# Effective electron mass, effective hole mass and band gap of crystals of space group Pm-3m

The table that follows gathers 10 crystals of space group Pm-3m together with their effective electron mass, effective hole mass and band gap. The values are not measured but calculated, with WC as implemented in FLEUR MaX-R8.1. The atomic positions and cell shapes are those obtained by an earlier relaxation with PBEsol. I have included the mean atomic mass for reference. It is taken from the formula, not computed.

```
crystal   electron mass (mₑ)  hole mass (mₑ)  band gap (eV)  mean atomic mass (u)
SnPb3F8                0.669           2.293            3.5                 74.36
Sn3PbF8                0.665           2.833            3.2                 59.61
Rb4IF3                 0.471           1.079            4.4                 65.72
Cs3KF4                 0.446           1.658            5.3                 64.23
Cs4H3F                 0.431           0.593            2.0                 69.21
Cs4ClF3                0.428           1.857            5.1                 78.01
Ca3BiCl3               0.423           0.313            1.7                 62.22
Ca3AsI3                0.332           0.314            1.2                 82.27
Na8Se3S                0.240           0.782            2.1                 37.74
BaPb3Se4               0.121           0.138            0.4                134.35
```

On the whole, crystals with a larger effective electron mass also have a larger effective hole mass, although the rule is not without exceptions. A counterexample: Rb4IF3 (effective electron mass 0.471 mₑ, effective hole mass 1.079 mₑ) and Cs4ClF3 (effective electron mass 0.428 mₑ, effective hole mass 1.857 mₑ). The effective electron mass of Rb4IF3 is larger, yet its effective hole mass is smaller. If I take only the 6 crystals that contain fluorine, the mean effective hole mass comes to 1.719 mₑ. The remaining crystals give a mean of 0.387 mₑ. With WC, one should expect band gaps that are usually smaller than the measured ones.